# Calculated maximum shift of a host atom, density of states near the Fermi level and defect formation energy for hydrogen interstitials

For 9 hydrogen interstitials, I give the maximum shift of a host atom, density of states near the Fermi level and defect formation energy below. These are calculated values, obtained with PBEsol as implemented in VASP.

```
crystal  crystal structure                                                                      defect  max. shift of a host atom (Å)  DOS within 0.4 eV of the Fermi level (states/eV per atom)  defect formation energy (eV)
RuO2              P4_2/mnm                                            H interstitial, cell of 25 atoms                          0.266                                                       0.60                        −0.216
BeNi                P4/mmm   H interstitial, −0.8% biaxial strain in the (001) plane, cell of 33 atoms                          0.205                                                       0.39                         0.667
Ta4NbC5               C2/m                                            H interstitial, cell of 31 atoms                          0.146                                                       0.31                         1.793
La2Sb               I4/mmm                                            H interstitial, cell of 31 atoms                          0.113                                                       1.07                        −0.855
Al4CuPt             P4/mmm                                            H interstitial, cell of 25 atoms                          0.062                                                       0.32                         0.307
HfB2                P6/mmm  H interstitial, +1.6% biaxial strain in the (0001) plane, cell of 25 atoms                          0.049                                                       0.13                         1.468
ZrHfN2               P-6m2                                            H interstitial, cell of 37 atoms                          0.040                                                       0.23                         0.579
Ti                     fcc                                            H interstitial, cell of 28 atoms                          0.034                                                       1.57                        −0.816
FeNi3           Cu3Au type                                            H interstitial, cell of 33 atoms                          0.032                                                       0.86                        −0.065
```

I find the highest defect formation energy for the H interstitial in Ta4NbC5 (1.793 eV) and the lowest for the H interstitial in La2Sb (−0.855 eV). The density of states near the Fermi level and the defect formation energy tend to move in opposite directions in this table. Compare the H interstitial in BeNi with the H interstitial in Al4CuPt: the H interstitial in BeNi has the higher density of states near the Fermi level (0.39 states/eV per atom versus 0.32 states/eV per atom), but a defect formation energy (0.667 eV) that is higher than that of the H interstitial in Al4CuPt (0.307 eV).

Defect energies are for neutral defects, with atoms exchanged with the pure elements.